This table summarizes band gaps of 8 crystals that contain germanium, as computed at the LAK level with VASP 6.6.1. Before the present calculations, each structure was relaxed with r2SCAN. Mean atomic mass is derived from composition, not from the calculations.

```
crystal	band gap (eV)	mean atomic mass (u)
GeO2 (Pbcn)	3.15	34.9
Zn3Si2GeP6 (C2)	1.24	42.6
Si11Ge (P3m1)	0.95	31.8
Ge2Sb2S5 (Cm)	0.30	61.0
GeSn7 (Cm)	0.00	112.9
Si4GeSnPbC5 (Cm)	0.00	47.6
GeSnSb2Te5 (Cm)	0.00	119.2
CoNiPt2Ge4 (Pm)	0.00	99.8
```

Among the 3 crystals that contain tin, the mean band gap is 0.00 eV. For all others it is 1.13 eV. A higher mean atomic mass mostly goes with a smaller band gap, though not in every case. An exception is GeO2, whose mean atomic mass of 34.9 u exceeds that of Si11Ge (31.8 u), yet whose band gap (3.15 eV) is larger than that of Si11Ge (0.95 eV).